# Summary of volume per atom and maximum zone-centre phonon frequency without LO shift in crystals of space group P6/mmm

PBEsol calculations in SIESTA 5.4.2 give the volume per atom and maximum zone-centre phonon frequency without LO shift shown below for 7 crystals of space group P6/mmm. Only the mean atomic mass is not a calculated quantity, as it is set by the formula.

```
crystal  volume per atom (Å³)  max. phonon at Γ, no LO shift (cm⁻¹)  mean atomic mass (u)
LaCu2                   19.71                                 205.2                    89
RbLi4La                 34.46                                 317.9                    42
NaMo3O9                 13.75                                 858.2                    35
LaH2Cl                  20.25                                1153.0                    44
YH2Cl                   16.20                                1339.0                    32
ScH2Cl                  12.98                                1354.6                    21
LiInC12                 11.43                                1470.3                    19
```

The volume per atom spans from 11.43 Å³ for LiInC12 to 34.46 Å³ for RbLi4La. A larger volume per atom mostly goes with a higher mean atomic mass. This does not hold for RbLi4La and LaCu2. Although RbLi4La has the larger volume per atom (34.46 Å³ against 19.71 Å³), its mean atomic mass of 42 u is lower than the 89 u of LaCu2. The series ScH2Cl 12.98 Å³, YH2Cl 16.20 Å³, LaH2Cl 20.25 Å³ shows a volume per atom that rises at every step down the group.